The 11 crystals that contain zinc in the table are listed with their band gaps. These were obtained from calculations with LDA in CP2K. The structures used here are those relaxed with PBEsol. The mean atomic mass comes from the formula alone, not from the calculations.

```
crystal	band gap (eV)	mean atomic mass (u)
ZnPb6S7 (R-3m)	0.0	109.5
ZnFeNiPb (P4mm)	0.0	96.8
Mn2Zn2SbAs (P4mm)	0.0	72.9
Zn3Cd2Se2S3 (R3m)	1.0	67.5
ZnFeCo2 (Heusler)	0.0	59.8
Zn5SeS4 (R3m)	1.4	53.4
ScZnGaO4 (R3m)	1.7	34.9
Zn2SiO4 (spinel)	2.6	31.8
Sc2ZnO4 (spinel)	2.9	31.3
ZnGeB4 (Pmmm)	0.0	30.2
MgZnAl4O8 (F-43m)	4.4	23.3
```

In most cases, a crystal whose band gap is larger has a lower mean atomic mass. Compare Zn5SeS4 with ZnGeB4: the band gap is 1.4 eV and 0.0 eV, so Zn5SeS4 has the larger band gap. The mean atomic mass of Zn5SeS4 (53.4 u) is nevertheless higher than that of ZnGeB4 (30.2 u). Of the crystals in the table, 4 contain oxygen. Their mean band gap is 2.9 eV, against 0.3 eV for the remaining ones.

LDA tends to give band gaps below the measured ones.